**Calculated density, transverse speed of sound and volume per atom for crystals that contain zinc**

Listed below are the density, transverse speed of sound and volume per atom of 6 crystals that contain zinc. All values were calculated with PBEsol+D3(BJ) using GPAW 26.7.0.

| crystal | density (g/cm³) | transverse speed of sound (km/s) | volume per atom (Å³) |
|---|---|---|---|
| ZnCd3Te4 (P-43m) | 6.10 | 1.620 | 31.064 |
| MgZnSe2 (P-6m2) | 4.60 | 1.892 | 22.345 |
| Zn4SeS3 (P-43m) | 4.67 | 2.653 | 19.413 |
| MgZnO2 (P4/mmm) | 5.41 | 4.399 | 9.335 |
| ZnCd3Se4 (P-43m) | 5.81 | 1.728 | 25.663 |
| ZnO (rock salt) | 7.11 | 3.291 | 9.506 |

Among the crystals listed, the transverse speed of sound is highest for MgZnO2 at 4.399 km/s and lowest for ZnCd3Te4 at 1.620 km/s. Reversing the order by transverse speed of sound gives exactly the order by volume per atom, for every crystal listed. Crystals that contain selenium, 3 in number, have a mean transverse speed of sound of 2.091 km/s. For the others the mean is 3.103 km/s.